## Calculated change in volume per atom, maximum gap near the Fermi level, maximum atomic spin moment and distance to the site's neighbours of point defects in crystals that contain oxygen

Values of change in volume per atom, maximum gap near the Fermi level, maximum atomic spin moment and distance to the site's neighbours are given for 9 point defects in crystals that contain oxygen. All were obtained from PBEsol calculations performed with the unnamed plane-wave code.

| crystal | crystal structure | defect | change in volume (%) | max. gap near the Fermi level (eV) | max. spin moment of an atom (μB) | mean distance to neighbours (Å) |
|---|---|---|---|---|---|---|
| Rb3As5O9 | P31m | Si-doped, cell of 34 atoms | -2.62 | 1.5 | 0.085 | 1.652 |
| Sr2ZnMoO6 | I4/m | Ta-doped, cell of 40 atoms | 0.37 | 2.1 | 0.079 | 1.975 |
| NbVO5 | Cc | 5% N | 0.50 | 0.9 | 0.505 | 1.827 |
| Mg2SiO4 | P-3m1 | 6.25% N | 0.89 | 3.0 | 0.491 | 1.738 |
| SiGeO4 | C2 | Sb-doped, cell of 36 atoms | 1.46 | 1.9 | 0.201 | 1.981 |
| BeO | P4_2/mnm | Au-doped, cell of 64 atoms | 3.50 | 3.7 | 0.418 | 2.089 |
| ZrGeO4 | P4/nbm | Bi-doped, cell of 24 atoms | 5.52 | 2.2 | 0.122 | 2.102 |
| Y2O3 | P-3m1 | 5.56% As | 6.73 | 2.3 | 0.371 | 2.694 |
| Li2O | Pnma | 6.25% P | 7.48 | 3.8 | 0.364 | 2.329 |

Of the crystals listed, Y2O3 with 5.56% As has the largest distance to the site's neighbours (2.694 Å) and Si-doped Rb3As5O9 the smallest (1.652 Å). The table shows a tendency for the change in volume per atom to rise with the distance to the site's neighbours. Contrary to this tendency, the change in volume per atom of Ta-doped Sr2ZnMoO6 (0.37 %) is smaller than that of Mg2SiO4 with 6.25% N (0.89 %), even though the distance to the site's neighbours of Ta-doped Sr2ZnMoO6 (1.975 Å) is larger than that of Mg2SiO4 with 6.25% N (1.738 Å).